Listed below are 16 films with (10-10) faces and their mean nearest-neighbour distance, density of states near the Fermi level, work function and maximum atomic spin moment, each computed in the unnamed code with PBEsol.

| crystal | crystal structure | film | mean nearest-neighbour distance (Å) | DOS within 0.2 eV of the Fermi level (states/eV per atom) | work function (eV) | max. spin moment of an atom (μB) |
|---|---|---|---|---|---|---|
| Cr2GaC(10-10) | P6_3/mmc | 9.8 Å | 2.09 | 0.83 | 4.02 | 1.9 |
| Mn2P(10-10) | P-62m | 5.2 Å | 2.27 | 0.82 | 4.41 | 2.5 |
| CrFe2(10-10) | P-3m1 | 13.7 Å | 2.37 | 1.04 | 4.56 | 2.2 |
| Co3Ni2Ir(10-10) | P-3m1 | 6.6 Å | 2.40 | 1.51 | 4.88 | 1.9 |
| Co(10-10) | hcp | 8.5 Å | 2.41 | 0.93 | 4.87 | 1.8 |
| Ni(10-10) | hcp | 16.9 Å | 2.42 | 1.89 | 5.08 | 0.7 |
| TiCoGe(10-10) | P-62m | 10.5 Å | 2.43 | 0.90 | 4.07 | 0.9 |
| Mn5Ni2Pd3Ge5(10-10) | – | 10 Å, Ni at the surface | 2.46 | 0.53 | 4.55 | 3.6 |
| FePd(10-10) | R-3m | 6.2 Å | 2.51 | 0.90 | 4.68 | 3.0 |
| HfMnGe(10-10) | P-62m | 5.7 Å | 2.52 | 0.92 | 3.81 | 2.8 |
| Mn5Pd3Pt2Ge5(10-10) | – | 10 Å, Pt at the surface | 2.53 | 0.50 | 4.76 | 3.6 |
| MnPdGe(10-10) | – | 10 Å, Pd at the surface | 2.54 | 0.46 | 4.55 | 3.5 |
| Ba2TiMnSe5S(10-10) | – | 12 Å, S at the surface | 2.57 | 0.27 | 4.04 | 2.6 |
| Ti4GaSn(10-10) | – | 8 Å, Sn at the surface | 2.59 | 1.36 | 4.33 | 0.1 |
| Ti2Cr2Sb3As(10-10) | – | 14 Å, As at the surface | 2.64 | 0.60 | 4.68 | 2.7 |
| TiCrSb2(10-10) | – | 14 Å, Sb at the surface | 2.70 | 0.58 | 4.78 | 2.8 |

Separating the 4 crystals that contain palladium from the others gives mean maximum atomic spin moments of 3.4 μB and 1.9 μB, respectively. An inverse relation between maximum atomic spin moment and density of states near the Fermi level is observed: a larger maximum atomic spin moment mostly goes with a lower density of states near the Fermi level. This does not hold for FePd(10-10) compared with Ba2TiMnSe5S(10-10). With a larger maximum atomic spin moment, 3.0 μB versus 2.6 μB, FePd(10-10) nonetheless has a higher density of states near the Fermi level, 0.90 states/eV per atom versus 0.27 states/eV per atom. CrFe2(10-10) and TiCoGe(10-10) likewise depart from the tendency. The maximum atomic spin moment of CrFe2(10-10) is larger (2.2 μB versus 0.9 μB), but its density of states near the Fermi level of 1.04 states/eV per atom is higher than the 0.90 states/eV per atom obtained for TiCoGe(10-10).